Below are 19 crystals that contain magnesium with their density, volume per atom and band gap, as calculated in VASP with PBEsol. Keep in mind that the mean atomic mass is worked out from the formula alone.

| crystal | structure | density (g/cm³) | volume per atom (Å³) | band gap (eV) | mean atomic mass (u) |
|---|---|---|---|---|---|
| CaMg9Fe2 | P6/mmm | 2.449 | 20.9 | 0.00 | 31 |
| MgCd2Te3 | Imm2 | 5.154 | 33.9 | 1.19 | 105 |
| Mg4Ag3AuSb4 | P-43m | 6.788 | 22.5 | 0.00 | 92 |
| La2MgNi2 | P4/mbm | 6.430 | 21.7 | 0.00 | 84 |
| Mg4Ag4SbAs3 | P-43m | 5.897 | 20.5 | 0.00 | 73 |
| Mg2AgH3O | P4/mmm | 3.725 | 11.2 | 0.00 | 25 |
| MgBeO2 | P3m1 | 2.877 | 9.4 | 4.49 | 16 |
| Mg2InAgS4 | I-42m | 3.584 | 23.1 | 1.63 | 50 |
| Mg3ZnF8 | Imm2 | 3.623 | 11.1 | 5.23 | 24 |
| Mg5ZnS6 | P4/mmm | 3.068 | 17.1 | 1.23 | 32 |
| MgCo2Si | Heusler | 6.304 | 11.2 | 0.00 | 43 |
| Mg2Ag4Ge2Te7S | P1 | 5.429 | 29.6 | 0.00 | 97 |
| Mg4GeSnSe4O4 | Cm | 3.841 | 20.6 | 0.44 | 48 |
| Mg2Zn9SnO12 | P31m | 5.317 | 12.3 | 0.38 | 39 |
| Mg6AgAu | P4/mmm | 4.891 | 19.1 | 0.00 | 56 |
| Mg2ZrGeO6 | Pmm2 | 4.050 | 12.6 | 2.39 | 31 |
| KLaMg2O4 | P4/mmm | 4.162 | 14.5 | 1.04 | 36 |
| LiMg2 | P-3m1 | 1.420 | 21.7 | 0.00 | 19 |
| MgZn2Hg3Te6 | P3m1 | 6.543 | 32.2 | 0.00 | 127 |

There is a rough trend that the mean atomic mass is higher where the density is higher. The trend breaks for MgCo2Si and MgCd2Te3. MgCo2Si has a density of 6.304 g/cm³ and MgCd2Te3 one of 5.154 g/cm³, yet the mean atomic mass is 43 u for MgCo2Si and 105 u for MgCd2Te3, so lower for MgCo2Si. Why is MgCd2Te3 less dense than MgCo2Si when its atoms are heavier? They take up more room, at 33.9 Å³ per atom against 11.2 Å³, and that more than offsets the extra mass. Looking at the 3 crystals that contain tellurium, their density averages 5.709 g/cm³. The other crystals average 4.277 g/cm³.